## Results for crystals of space group Pm that contain carbon: lattice parameter a and density

For 11 crystals of space group Pm that contain carbon, the lattice parameter a and density were calculated with PBEsol using SIESTA, and the results are given below.

| crystal | a (Å) | density (g/cm³) |
|---|---|---|
| WSiC2O8 | 5.1851 | 4.9 |
| Ta4NbWCN5 | 5.1676 | 13.3 |
| Si4Ge2SnC | 6.2064 | 4.1 |
| Si4SnC3 | 6.1086 | 4.1 |
| Si5Ge4Sn3C4 | 5.5734 | 5.1 |
| Hf2Ta3V3C8 | 6.2117 | 11.3 |
| Si4GeSnC2 | 6.0185 | 4.1 |
| Si7C | 6.0427 | 2.5 |
| Si4Sn3C | 5.6844 | 4.5 |
| Ta4W2CN5 | 5.1517 | 14.6 |
| Ta4Nb2CN5 | 5.1926 | 12.1 |

As a tendency, the density was lower for crystals with a larger lattice parameter a. Against this tendency, the density of Hf2Ta3V3C8 (11.3 g/cm³) was higher than that of Si4GeSnC2 (4.1 g/cm³), even though its lattice parameter a was larger (6.2117 Å against 6.0185 Å). Of the entries, 3 contain tungsten. Their mean lattice parameter a was 5.1681 Å, compared with 5.8798 Å for the others.